# Crystals of space group Fm-3m: density, shear modulus and elastic constant C12

Calculated with MACE-MPA-0 in MACE 0.3.16, the density, shear modulus and elastic constant C12 of 8 crystals of space group Fm-3m are collected in the table below.

```
crystal    density (g/cm³)  shear modulus (GPa)  C12 (GPa)
LuYAl2O6               6.9                  137      111.7
Zr6AlSnC2              6.4                   65       88.5
Ca2MgOsO6              5.4                   44       79.8
CuAu7                 17.1                   22      123.6
K2ZrRuO6               4.5                   75       67.2
LaYSc2O6               5.2                   92       74.8
Li6FeCl8               2.3                   18       23.3
Sr2FeRuO6              5.7                   72      112.6
```

- Of all entries, CuAu7 has the highest density, at 17.1 g/cm³, and Li6FeCl8 the lowest, at 2.3 g/cm³.
- In most cases, the crystals whose density is higher also have a higher elastic constant C12.
- Compared with Sr2FeRuO6, LuYAl2O6 has the higher density (6.9 g/cm³ against 5.7 g/cm³), yet its elastic constant C12, at 111.7 GPa against 112.6 GPa, is lower.